**Crystals of space group P6_3/mcm and their formation energies**

Below you'll find 12 crystals of space group P6_3/mcm with their formation energies. These are calculated values. The method was r2SCAN, run in GPAW. The mean atomic mass column comes straight from the formula, not from any calculation.

| crystal | mean atomic mass (u) | formation energy (eV/atom) |
|---|---|---|
| Ti3V2Ge3 | 58 | -0.68 |
| Zr5CuSn3 | 97 | -0.61 |
| Hf5Ga3 | 138 | -0.50 |
| Y5Ga3 | 82 | -0.60 |
| Tl2CO3 | 78 | -1.15 |
| Zr5AlSn3 | 93 | -0.67 |
| In2CO3 | 48 | -1.03 |
| Zr5SiSn3 | 93 | -0.78 |
| Zr3Ti2Si3 | 57 | -0.90 |
| Cs2CO3 | 54 | -1.79 |
| Zr5AuSn3 | 112 | -0.66 |
| Rb2CO3 | 38 | -1.83 |

Hf5Ga3 comes out with the highest formation energy, -0.50 eV/atom. At the other end is Rb2CO3, with -1.83 eV/atom. Crystals with a higher mean atomic mass mostly have a higher formation energy as well. It is a tendency, not a strict rule.

Against this, Tl2CO3 has a higher mean atomic mass than Zr3Ti2Si3 (78 u against 57 u). Its formation energy, -1.15 eV/atom, is lower than that of Zr3Ti2Si3, -0.90 eV/atom. Likewise, Zr5AuSn3 and Y5Ga3 do not follow it. For mean atomic mass, Zr5AuSn3 comes out at 112 u and Y5Ga3 at 82 u, so Zr5AuSn3 has the higher mean atomic mass. For formation energy, Zr5AuSn3 gives -0.66 eV/atom and Y5Ga3 gives -0.60 eV/atom, so the formation energy of Zr5AuSn3 is lower.